Density of states near the Fermi level and work function of films that contain hydrogen

We used GPAW 26.7.0 with PBE to calculate the density of states near the Fermi level and work function of 11 films that contain hydrogen, and the table summarizes what came out.

| crystal | crystal structure | film | DOS within 0.2 eV of the Fermi level (states/eV per atom) | work function (eV) |
|---|---|---|---|---|
| Ti3H4I2(111) | – | 8 Å, I at the surface | 0.47 | 2.840 |
| ZrCoH3(100) | Cmcm | 3.5 Å | 0.37 | 3.602 |
| LiNiH2(001) | – | 7 Å, Li at the surface | 0.30 | 2.818 |
| Ti3H4Cl2(111) | – | 8 Å, Cl at the surface | 0.42 | 3.821 |
| Sn3H(111) | – | 12 Å, H-capped, H at the surface | 0.03 | 4.659 |
| VNiH2(001) | – | 7 Å, V at the surface | 0.69 | 4.121 |
| Ge2Sn2H(0001) | – | 14 Å, H-capped, H at the surface | 0.03 | 4.478 |
| FeHSe2(010) | Pnnm | 5.9 Å | 0.77 | 4.762 |
| TiH2(110) | – | 8 Å, Ti at the surface | 0.51 | 3.167 |
| Ti3H4F2(111) | – | 8 Å, F at the surface | 0.62 | 4.053 |
| ZrTiFe2H2(010) | Amm2 | 9.0 Å | 0.58 | 3.461 |

Sorting the crystals by work function gives no clear ordering of the density of states near the Fermi level.